Calculated elastic constant C12, Debye temperature and elastic constant C44 of crystals that contain platinum

Here we collect calculated elastic constant C12, Debye temperature and elastic constant C44 for 10 crystals that contain platinum. The calculations used PBEsol and were run in VASP.

```
crystal,C12 (GPa),elastic Debye temperature (K),C44 (GPa)
SrPt2O6 (P-31m),121,301.7,36.7
Li2Pt (P6/mmm),37,272.5,19.1
YPtAs (half-Heusler),89,242.6,38.1
Ni2PtSi4 (R-3m),176,427.0,86.8
Pt3N (P6_322),248,174.7,39.9
LaPtSb (P-6m2),136,204.8,38.6
PtBiSe (P2_13),79,206.2,31.8
PtRu5 (P-6m2),209,481.4,139.8
PtRhRu2 (I4/mmm),220,493.4,237.3
AgPt (P4/mmm),111,236.9,60.9
```

The elastic constant C12 is highest for Pt3N (248 GPa) and lowest for Li2Pt (37 GPa). Crystals with a higher elastic constant C12 mostly have a higher elastic constant C44 as well, though this is a tendency and not a strict rule. The trend does not hold for Pt3N and Ni2PtSi4. The elastic constant C12 is 248 GPa for Pt3N and 176 GPa for Ni2PtSi4, while the elastic constant C44 is 39.9 GPa and 86.8 GPa respectively, so the elastic constant C44 of Pt3N is lower. Another exception is found for LaPtSb and AgPt. With 136 GPa, LaPtSb has a higher elastic constant C12 than AgPt with 111 GPa, while the elastic constant C44 of LaPtSb (38.6 GPa) is lower than that of AgPt (60.9 GPa).